## Band gap and density of crystals that contain yttrium

We ran r2SCAN calculations in VASP for 8 crystals that contain yttrium. The table shows the resulting band gap and density. Mean atomic masses were not calculated. They were taken from the formulas.

| crystal | band gap (eV) | density (g/cm³) | mean atomic mass (u) |
|---|---|---|---|
| KY3F10 (Fm-3m) | 7.6 | 4.296 | 35 |
| YN (zinc blende) | 2.5 | 4.677 | 51 |
| Y2AlN3 (I4/mmm) | 0.9 | 5.244 | 41 |
| YSe2 (Immm) | 0.5 | 5.293 | 82 |
| YN (CsCl type) | 0.0 | 6.448 | 51 |
| Y2Sn (P6_3/mmc) | 0.0 | 5.946 | 99 |
| YWH2 (R-3m) | 0.0 | 9.972 | 69 |
| Y2GeH2 (P-3m1) | 0.0 | 4.734 | 50 |

On the whole, the density is lower in crystals whose band gap is larger. An example against the trend: YSe2 has a band gap of 0.5 eV, Y2GeH2 one of 0.0 eV. The density of YSe2 is 5.293 g/cm³, which is higher than 4.734 g/cm³ for Y2GeH2.